Films with (100) faces: calculated mean nearest-neighbour distance and ionisation energy

Gathered in the table are 15 films with (100) faces, together with their mean nearest-neighbour distance and ionisation energy as calculated with the unnamed plane-wave code using PBEsol.

```
crystal          crystal structure                     film  mean nearest-neighbour distance (Å)  ionisation energy (eV)
Ga2InAs3(100)                 Imm2                    6.1 Å                                2.474                   4.975
GeSn4Te5(100)                   I4                   14.7 Å                                2.916                   4.324
MgZn3O4(100)                     –  11 Å, Mg at the surface                                1.903                   5.248
YAl4N5(100)                   C2/m                   17.4 Å                                1.987                   5.103
ZrTiO4(100)                   Pmma                    7.8 Å                                1.919                   6.713
RuWO4(100)                 P-42_1m                    7.1 Å                                1.881                   5.695
Cd3SeS2(100)                  Imm2                    8.4 Å                                2.490                   5.898
Sr5TeSe4(100)                 I4/m                    5.0 Å                                2.981                   4.543
HfTiO4(100)                      –   12 Å, O at the surface                                1.893                   7.243
Sc2O3(100)                    C2/m                   16.9 Å                                2.031                   6.560
MgZnHgTe3(100)                Imm2                   11.2 Å                                2.689                   5.199
CuBiS2(100)                   Pnma                   12.3 Å                                2.360                   4.545
Ag2HgSiTe4(100)              I-42m                   12.6 Å                                2.595                   5.402
SrZnO2(100)                   Pnma                    5.8 Å                                2.001                   5.127
SiO2(100)                   Pna2_1                   10.2 Å                                1.580                   6.919
```

The data suggest that the mean nearest-neighbour distance is generally smaller in crystals whose ionisation energy is higher. One departure from the trend concerns Cd3SeS2(100) and YAl4N5(100). Although the ionisation energy of Cd3SeS2(100) is higher, at 5.898 eV compared with 5.103 eV, its mean nearest-neighbour distance is larger, 2.490 Å against 1.987 Å.